Below you'll find maximum atomic spin moment and gap between filled and empty levels for 11 antimony-doped crystals. These are calculated values. I used VASP 6.6.1 with PBEsol.

| crystal | crystal structure | defect | max. spin moment of an atom (μB) | gap between filled and empty levels (eV) |
|---|---|---|---|---|
| KMgF3 | cubic perovskite | Sb-doped, cell of 35 atoms | 0.3 | 0.51 |
| Mg4Se3S | Pm | Sb-doped, cell of 32 atoms | 0.3 | 0.38 |
| AgCSN | C2/c | Sb-doped, cell of 32 atoms | 0.2 | 0.04 |
| Si3N4 | P31c | Sb-doped, cell of 28 atoms | 0.2 | 0.07 |
| SnS2 | – | Sb-doped, sheet, cell of 36 atoms | 0.2 | 0.00 |
| MnGeO3 | R-3 | Sb-doped, cell of 40 atoms | 4.4 | 0.00 |
| TiMnO3 | R-3 | Sb-doped, cell of 40 atoms | 4.3 | 0.21 |
| CaLi2GeSO3 | Cm | Sb-doped, cell of 32 atoms | 0.2 | 0.18 |
| Bi2SiO5 | Cmc2_1 | Sb-doped, cell of 32 atoms | 0.2 | 0.11 |
| Si2SnO6 | C2 | Sb-doped, cell of 36 atoms | 0.2 | 0.53 |
| MgTe | wurtzite | Sb-doped, cell of 36 atoms | 0.2 | 0.00 |

There is no clear trend between gap between filled and empty levels and maximum atomic spin moment in these crystals.